Crystals that contain indium: minimum direct gaps

For 12 crystals that contain indium, the minimum direct gaps below were calculated with LAK in VASP 6.6.1. All crystal structures had first been relaxed with PBEsol. The mean atomic mass is not a calculated result. It follows from the formula.

| crystal | mean atomic mass (u) | minimum direct gap (eV) |
|---|---|---|
| AlGa2InO6 (R3) | 38 | 3.9 |
| GaInSb2 (P-4m2) | 107 | 0.3 |
| GaIn4N5 (R-3m) | 60 | 1.1 |
| Al2InAs3 (I-4m2) | 66 | 2.1 |
| ScInO3 (C2/m) | 42 | 3.9 |
| Al3Ga3In2N8 (Pm) | 39 | 1.8 |
| InH3O3 (P6_3/m) | 24 | 3.4 |
| Sc2AlInSe6 (R3) | 71 | 1.5 |
| LiInTe2 (P3m1) | 94 | 0.6 |
| Ga2InN3 (Immm) | 49 | 1.5 |
| AlIn2Sb3 (Imm2) | 104 | 1.0 |
| Al3InN4 (P3m1) | 31 | 2.1 |

As a tendency, the mean atomic mass is lower where the minimum direct gap is larger. An exception: ScInO3 has a larger minimum direct gap than Al3InN4 (3.9 eV against 2.1 eV), and still its mean atomic mass of 42 u is higher than that of Al3InN4, 31 u. Compare Al2InAs3 with Ga2InN3 as well. The minimum direct gap of Al2InAs3 is larger (2.1 eV versus 1.5 eV), while its mean atomic mass is higher (66 u versus 49 u), which is another exception. The 3 crystals that contain oxygen have a mean minimum direct gap of 3.7 eV, the others one of 1.3 eV.